# Calculated change in volume per atom and distance to the site's neighbours of point defects in crystals that contain molybdenum

This report covers 21 point defects in crystals that contain molybdenum. For each of them I calculated the change in volume per atom and distance to the site's neighbours with r2SCAN in VASP 6.6.1, and the table gives the values.

```
crystal,crystal structure,defect,change in volume (%),mean distance to neighbours (Å)
Sr2NiMoO6,I4/m,16.7% N,-2.4,1.8366
Zn3MoN4,Pmn2_1,"O-doped, cell of 32 atoms",0.3,2.0607
CrMoC2,P6_3/mmc,12.5% Co,-0.3,2.0807
MoSiC2,P-4m2,25% B,3.7,2.0954
LiMoC2,R-3m,"W-doped, cell of 28 atoms",0.1,2.0988
WMoN2,P3m1,25% B,2.7,2.2192
NbMoC2,P-3m1,25% Ta,0.0,2.2638
WMoC,Pnc2,25% F,4.3,2.3154
Mo2C,Pbcn,"Si-doped, cell of 24 atoms",4.1,2.3361
TaNbMo2P4,Amm2,"W-doped, cell of 24 atoms",0.0,2.4761
W2MoSi6,C222,"V-doped, cell of 36 atoms",-0.5,2.5765
MoP,WC type,"Te-doped, cell of 36 atoms",2.2,2.5996
W3MoSi8,P2/m,6.25% As,1.0,2.6543
ZrMo2,cubic Laves,"Ni-doped, cell of 24 atoms",-1.3,2.6574
AlRu2Mo,Heusler,"In-doped, cell of 32 atoms",1.4,2.7139
TiMo7,Cmmm,14.3% Nb,1.6,2.7492
GaMo3,Pm-3n,"Al-doped, cell of 32 atoms",0.0,2.7633
Al5Mo,P6_322,"Ga-doped, cell of 36 atoms",0.1,2.7826
Mo,bcc,"Na-doped, cell of 32 atoms",0.2,2.7914
TaWMo2,P2/m,25% Zr,1.0,2.8007
ReMoTe2S2,Imm2,12.5% Bi,1.0,2.9846
```

In this table, the change in volume per atom and the distance to the site's neighbours show no clear connection. I find the largest distance to the site's neighbours for ReMoTe2S2 with 12.5% Bi, at 2.9846 Å, and the smallest distance to the site's neighbours for Sr2NiMoO6 with 16.7% N, at 1.8366 Å.